The following table holds longitudinal speed of sound and shear modulus of 9 crystals of two elements, as computed with r2SCAN in VASP. We take the mean atomic mass from the formula, not from the calculations.

```
crystal     structure  longitudinal speed of sound (km/s)  mean atomic mass (u)  shear modulus (GPa)
LuRu        CsCl type                                 4.1                 138.0                56.77
PbS         NiAs type                                 3.6                 119.6                28.38
Nb3Ag           Fm-3m                                 4.9                  96.6                34.25
NbSe        NiAs type                                 5.8                  85.9                81.91
Al2Ir    antifluorite                                 5.1                  82.1                45.73
TaAl3          I4/mmm                                 6.5                  65.5               115.93
Sc7Ti           P-6m2                                 5.6                  45.3                30.40
Si3Ge           P-4m2                                 7.6                  39.2                65.48
SiC3             Imm2                                14.2                  16.0               278.09
```

The table shows the mean atomic mass mostly running against the longitudinal speed of sound: higher longitudinal speed of sound, lower mean atomic mass. Not every pair follows the pattern. For LuRu and PbS, the longitudinal speeds of sound are 4.1 km/s and 3.6 km/s, so LuRu has the higher longitudinal speed of sound, yet the mean atomic masses are 138.0 u and 119.6 u, and the mean atomic mass of LuRu is the higher one. SiC3 has the highest longitudinal speed of sound in the table, at 14.2 km/s, and PbS the lowest, at 3.6 km/s.